### Gap between filled and empty levels and maximum atomic spin moment of point defects in crystals that contain oxygen

What this table holds is the gap between filled and empty levels and maximum atomic spin moment of 8 point defects in crystals that contain oxygen. None of it is measured: every value comes from HSE06@PBE calculations run in GPAW 26.7.0. Before any of this, the structures had been relaxed with a different method, rev-vdW-DF2.

| crystal | crystal structure | defect | gap between filled and empty levels (eV) | max. spin moment of an atom (μB) |
|---|---|---|---|---|
| TlSbO2 | P4mm | 12.5% Zn, −2.25% biaxial strain in the (001) plane | 0.6 | 0.168 |
| PbC2O4 | P-1 | N-doped, cell of 28 atoms | 2.1 | 0.157 |
| MoO3 | P2_1/m | 8.33% N | 1.7 | 0.277 |
| PbHClO | Pnma | Sb-doped, cell of 32 atoms | 1.5 | 0.305 |
| PbO | P4/nmm | Ga-doped, cell of 32 atoms | 1.0 | 0.179 |
| WMoO6 | Amm2 | F interstitial, cell of 33 atoms | 1.2 | 0.333 |
| Bi2SeO5 | Aem2 | Ge-doped, cell of 32 atoms | 1.6 | 0.218 |
| BiIO | P4/nmm | Ge-doped, cell of 24 atoms | 1.0 | 0.202 |

Knowing the gap between filled and empty levels of a crystal here doesn't tell you much about its maximum atomic spin moment, since the two aren't related in any obvious way. The F interstitial in WMoO6 comes out with the largest maximum atomic spin moment in the table, 0.333 μB, while N-doped PbC2O4 has the smallest, 0.157 μB.